Computed defect formation energy and maximum shift of a host atom of point defects in crystals that contain yttrium

The table lists 13 point defects in crystals that contain yttrium. For each, it gives the defect formation energy and maximum shift of a host atom. The values were calculated with PET-OMat-S in UPET 0.3.1.

| crystal | crystal structure | defect | defect formation energy (eV) | max. shift of a host atom (Å) |
|---|---|---|---|---|
| Y2MgTe4 | P-6m2 | Y-on-Mg antisite, cell of 28 atoms | -1.0 | 0.178 |
| YTiGe | P4/nmm | H interstitial, cell of 25 atoms | -0.8 | 0.076 |
| Y2NiRu3 | R-3m | H interstitial, cell of 25 atoms | 0.1 | 0.119 |
| Y3Si2I | P-3m1 | Si interstitial, cell of 25 atoms | 0.3 | 2.343 |
| YAg | CsCl type | Y-on-Ag antisite, cell of 32 atoms | 1.0 | 0.162 |
| YNiBi | half-Heusler | N interstitial, cell of 25 atoms | 1.0 | 0.350 |
| NaYS2 | R-3m | Cu interstitial, cell of 29 atoms | 1.7 | 0.372 |
| YNi2B2C | I4/mmm | Y vacancy, cell of 29 atoms | 4.5 | 0.096 |
| Y2CS | R-3m | Y vacancy, cell of 27 atoms | 6.6 | 0.240 |
| YScGaInN4 | P2/m | Y vacancy, cell of 31 atoms | 7.6 | 0.317 |
| YHSe | P-6m2 | Y vacancy, cell of 23 atoms | 8.2 | 0.138 |
| YSc2N3 | P-3m1 | Sc vacancy (site 2 of 3), cell of 35 atoms | 9.2 | 0.180 |
| Y2Zr2O7 | Fd-3m | Zr vacancy, cell of 43 atoms | 15.4 | 0.252 |

Of all the crystals, the Si interstitial in Y3Si2I reached the largest maximum shift of a host atom: 2.343 Å. The H interstitial in YTiGe had the smallest maximum shift of a host atom: 0.076 Å. Defect formation energy and maximum shift of a host atom showed no clear relation in this table.

The defect energies were for neutral defects, with atoms exchanged with the pure elements.